## Point defects in crystals that contain arsenic: outward shift of the neighbours and gap between filled and empty levels

What follows is a table of outward shift of the neighbours and gap between filled and empty levels for 9 point defects in crystals that contain arsenic, computed with PBEsol in GPAW.

| crystal | crystal structure | defect | mean outward shift of neighbours (Å) | gap between filled and empty levels (eV) |
|---|---|---|---|---|
| Ga3InAs4 | R3m | Ga-on-In antisite, cell of 32 atoms | −0.11 | 0.000 |
| Ga3AlAs4 | R3m | Al vacancy, cell of 31 atoms | −0.20 | 0.000 |
| AlIn2As2P | Imm2 | P vacancy, cell of 29 atoms | −0.10 | 0.000 |
| AlIn3As3P | P3m1 | Al-on-P antisite, cell of 32 atoms | 0.11 | 0.000 |
| AlGa5As6 | P3m1 | As-on-Ga antisite (site 3 of 5), cell of 36 atoms | 0.12 | 0.019 |
| Cs2SiAs2 | Ibam | As-on-Si antisite, cell of 30 atoms | 0.13 | 0.042 |
| LiAsSe2 | C2/m | Se vacancy (6-fold site), cell of 31 atoms | −0.05 | 0.098 |
| Al5As4P | I-4 | As-on-Al antisite (next to 3 As and 1 P), cell of 30 atoms | 0.13 | 0.373 |
| Al5InAs5P | Cm | In-on-Al antisite (site 3 of 5), cell of 36 atoms | 0.13 | 1.188 |

In general, a larger outward shift of the neighbours comes with a larger gap between filled and empty levels in this table. An exception shows up with the As-on-Ga antisite in AlGa5As6, whose outward shift of the neighbours of 0.12 Å is larger than that of the Se vacancy in LiAsSe2 (−0.05 Å). Its gap between filled and empty levels, 0.019 eV, is nonetheless smaller than the 0.098 eV of the Se vacancy in LiAsSe2. The 4 crystals that contain phosphorus have a mean gap between filled and empty levels of 0.390 eV, the others one of 0.032 eV.